**Calculated density of states near the Fermi level and Fermi velocity of crystals of two elements**

Here we give the density of states near the Fermi level and Fermi velocity of 8 crystals of two elements. The values come from PBE calculations in FLEUR MaX-R8.1. The atomic positions and cells had been relaxed with r2SCAN before these runs. Note one point about the mean atomic mass. It is taken from the formula, not calculated.

\begin{tabular}{lrrrr}
\hline
crystal & structure & mean atomic mass (u) & DOS within 0.2 eV of the Fermi level (states/eV per atom) & mean Fermi velocity (×10⁵ m/s) \\
\hline
AuSn & NiAs type & 158 & 0.32 & 11.4 \\
HfN & rock salt & 96 & 0.30 & 10.9 \\
Si2Sn & P6/mmm & 58 & 0.55 & 9.6 \\
YGa2 & P6/mmm & 76 & 0.40 & 6.6 \\
CdTe & rock salt & 120 & 0.44 & 5.4 \\
NbN & wurtzite & 53 & 0.29 & 3.1 \\
V2Cl & C222 & 46 & 1.03 & 2.3 \\
TiH2 & fluorite & 17 & 0.58 & 1.9 \\
\hline
\end{tabular}

The Fermi velocity ranges from 1.9 ×10⁵ m/s for TiH2 to 11.4 ×10⁵ m/s for AuSn. The Fermi velocity and the mean atomic mass tend to rise together. A higher Fermi velocity usually comes with a higher mean atomic mass. Among the departures from this tendency is Si2Sn. Its Fermi velocity of 9.6 ×10⁵ m/s exceeds the 5.4 ×10⁵ m/s of CdTe, whereas its mean atomic mass (58 u) is lower than the 120 u found for CdTe.